The 10 crystals of space group P31m in the table below were calculated with PBEsol in VASP 6.6.1, and for each we give the minimum direct gap, mean nearest-neighbour distance and effective hole mass.

```
crystal,minimum direct gap (eV),mean nearest-neighbour distance (Å),hole mass (mₑ)
Al3GaB2As6,0.531,2.235,0.2
AlGa5P6,1.423,2.353,0.3
AlIn2B3N6,1.964,1.682,0.7
Al3GaB2N6,3.851,1.705,0.7
Y3AlIn2N6,0.960,2.068,2.2
Si5SnC6,2.296,1.905,0.7
Al3GaB2P6,1.312,2.135,0.4
Cd6TeS5,0.878,2.546,0.3
Pb3SeS2,1.130,2.870,0.2
Sc3Al2InN6,2.436,1.978,1.3
```

Al3GaB2N6 has the largest minimum direct gap in the table, at 3.851 eV, and Al3GaB2As6 has the smallest minimum direct gap, at 0.531 eV. As a rule, though not a strict one, the minimum direct gap decreases as the mean nearest-neighbour distance increases. One exception is given by AlGa5P6 and Y3AlIn2N6: the mean nearest-neighbour distance is larger for AlGa5P6 (2.353 Å) than for Y3AlIn2N6 (2.068 Å), while the minimum direct gap is larger for AlGa5P6 (1.423 eV) than for Y3AlIn2N6 (0.960 eV). The tendency also fails for Pb3SeS2 compared with Al3GaB2As6. The mean nearest-neighbour distance of Pb3SeS2 is larger (2.870 Å against 2.235 Å), and yet its minimum direct gap is larger than that of Al3GaB2As6 (1.130 eV against 0.531 eV). In the series Al3GaB2N6 3.851 eV, Al3GaB2P6 1.312 eV, Al3GaB2As6 0.531 eV, where only one element changes down its group, the minimum direct gap decreases step by step. AlIn2B3N6 (1.682 Å) and Al3GaB2N6 (1.705 Å) match closely in mean nearest-neighbour distance. Their minimum direct gap, however, is 1.964 eV and 3.851 eV, respectively. The 4 crystals that contain nitrogen have a mean minimum direct gap of 2.303 eV, compared with 1.262 eV for the rest.